## Crystals of space group R-3m compared by elastic constant C33 and volume per atom

Here we compare 13 crystals of space group R-3m. For each one the table gives the elastic constant C33 and volume per atom. The values come from PET-OMat-S calculations in UPET 0.3.1.

| crystal | C33 (GPa) | volume per atom (Å³) |
|---|---|---|
| Co2Ni2Pt | 357 | 12.10 |
| Zn2Cu5 | 212 | 12.48 |
| Fe2Ni2AsP | 271 | 12.52 |
| Fe2CoPd | 316 | 12.63 |
| NiAgRu2 | 309 | 14.01 |
| HfNiSi4 | 293 | 15.68 |
| TiPdSi4 | 233 | 16.17 |
| TiPtSi4 | 248 | 16.20 |
| InAgS2 | 91 | 20.32 |
| As | 48 | 22.57 |
| Mn4GeTe5 | 71 | 24.85 |
| GaCd6Bi | 33 | 25.08 |
| LaY | 62 | 34.47 |

The table shows a trend. The elastic constant C33 is usually lower in crystals whose volume per atom is larger. An exception is HfNiSi4 against Zn2Cu5. Its volume per atom is larger (15.68 Å³ against 12.48 Å³), yet its elastic constant C33 is higher (293 GPa against 212 GPa). Group the crystals. Those that contain nickel (4 of them) average 308 GPa in elastic constant C33. The remaining ones average 146 GPa.